All values below are calculated results, not measurements: surface energy and density of states near the Fermi level of 16 films with (010) faces, obtained with PBE using GPAW.

| crystal | crystal structure | film | surface energy (J/m²) | DOS within 0.2 eV of the Fermi level (states/eV per atom) |
|---|---|---|---|---|
| NiIrSi2(010) | Pmc2_1 | 12.0 Å | 2.591 | 0.36 |
| TiTaO4(010) | Cmmm | 13.6 Å | 0.415 | 0.42 |
| TiPtSi2(010) | Pmc2_1 | 13.3 Å | 1.464 | 0.51 |
| AlNiCu(010) | Imm2 | 8.3 Å | 1.817 | 0.51 |
| VW2Si4Ge2(010) | Fmmm | 15.9 Å | 1.940 | 0.55 |
| CaZnCd(010) | Ima2 | 16.0 Å | 0.790 | 0.60 |
| Nb2CS(010) | Imm2 | 4.8 Å | 2.284 | 0.70 |
| Sr2CuO3(010) | Immm | 4.0 Å | 0.877 | 0.71 |
| ScCoSi(010) | Pnma | 8.0 Å | 2.094 | 0.86 |
| NiSb2(010) | Pnnm | 6.4 Å | 0.842 | 0.90 |
| LiZrNbCu(010) | Pmm2 | 10.9 Å | 1.316 | 0.94 |
| TiTaSi4(010) | Amm2 | 3.6 Å | 1.958 | 0.99 |
| YGe(010) | Cmcm | 5.4 Å | 0.988 | 1.00 |
| CoNiSi2(010) | Pmn2_1 | 5.2 Å | 2.479 | 1.00 |
| HfTiN(010) | Cmmm | 3.8 Å | 2.464 | 1.03 |
| NbV(010) | Cmmm | 18.6 Å | 2.087 | 1.51 |

The density of states near the Fermi level of NbV(010) is the highest in the set (1.51 states/eV per atom), and that of NiIrSi2(010) is the lowest (0.36 states/eV per atom). Surface energy and density of states near the Fermi level show no clear relation in this table. 3 of the crystals contain niobium. Their mean density of states near the Fermi level is 1.05 states/eV per atom, compared with 0.73 states/eV per atom for the rest. ScCoSi(010) and NbV(010) have nearly the same surface energy (2.094 J/m² and 2.087 J/m²) but clearly different density of states near the Fermi level (0.86 states/eV per atom and 1.51 states/eV per atom).